For this report I calculated the change in volume per atom and maximum gap near the Fermi level of 12 point defects in crystals that contain arsenic, using PBEsol in VASP, and the results are gathered in the table below.

| crystal | crystal structure | defect | change in volume (%) | max. gap near the Fermi level (eV) |
|---|---|---|---|---|
| AlInAsP | P3m1 | 11.1% Se, +1% biaxial strain in the (0001) plane | 0.38 | 1.051 |
| Al2BAsP2 | I-4m2 | Si-doped, cell of 30 atoms | 2.48 | 0.498 |
| BAs | zinc blende | Cd-doped, cell of 54 atoms | 2.99 | 0.643 |
| Al3SbAsP | P3m1 | Te-doped, +2.4% biaxial strain in the (0001) plane, cell of 24 atoms | -0.77 | 0.814 |
| Ga3InAs3P | Pm | S-doped, cell of 32 atoms | 0.32 | 0.305 |
| Rb2Ca2SbAs | P4mm | Ba-doped, +1.5% biaxial strain in the (001) plane, cell of 24 atoms | -0.02 | 1.260 |
| Al2Ga4AsP5 | Cm | 8.33% Sn | 1.60 | 0.910 |
| Ga2InAs2P | Imm2 | Si-doped, cell of 30 atoms | 0.48 | 0.369 |
| Li7VAs4 | C2/c | Te-doped, cell of 24 atoms | 3.32 | 0.711 |
| As2PN5 | Cm | 12.5% Ge | 0.18 | 1.784 |
| AlBAs2 | P-4m2 | 8.33% Si | -0.51 | 0.232 |
| Al2AsP | R3m | Ge-doped, −1.2% biaxial strain in the (0001) plane, cell of 28 atoms | 0.37 | 1.046 |

For these crystals, the maximum gap near the Fermi level and the change in volume per atom seem to vary independently of each other. Te-doped Li7VAs4 comes out with the largest change in volume per atom in the table, 3.32 %, whilst Te-doped Al3SbAsP has the smallest change in volume per atom, -0.77 %.